For 12 crystals that contain zinc, the table gives the formation energy and volume per atom as obtained from PBE calculations carried out with SIESTA 5.4.2. The column with the mean atomic mass is taken from the formula of each crystal rather than computed.

```
crystal	formation energy (eV/atom)	mean atomic mass (u)	volume per atom (Å³)
Sr2ZnMoO6 (I4/m)	-2.4677	43.3	12.85
Zn2Al3InO8 (R-3m)	-2.2869	32.5	10.70
MgZn2O3 (C2)	-1.8819	33.8	12.42
ZnIn2SnO6 (P-6m2)	-1.3719	51.0	13.43
ZnSnO2 (R3m)	-1.1991	54.0	15.59
Zn3Ga2Pt3 (Pmm2)	-0.4041	115.1	15.18
Hf4ZnAlGa5Ag (P-1)	-0.3334	105.2	17.34
MnZnAlCu (P4mm)	-0.2083	52.7	13.08
ZnAu3 (Cu3Au type)	-0.1414	164.1	17.29
Zr2V3Zn (R-3m)	-0.0440	66.8	16.71
ZnGeN2 (R-3m)	0.0698	41.5	9.97
ZnIr3N (Pm-3m)	0.3955	131.2	13.59
```

Of the crystals listed, Hf4ZnAlGa5Ag has the largest volume per atom, 17.34 Å³, and ZnGeN2 the smallest, 9.97 Å³. On the whole, the volume per atom is larger where the mean atomic mass is higher. The trend does not hold for ZnIr3N and Zr2V3Zn. With 131.2 u, ZnIr3N has the higher mean atomic mass (against 66.8 u for Zr2V3Zn), but its volume per atom is smaller: 13.59 Å³ against 16.71 Å³.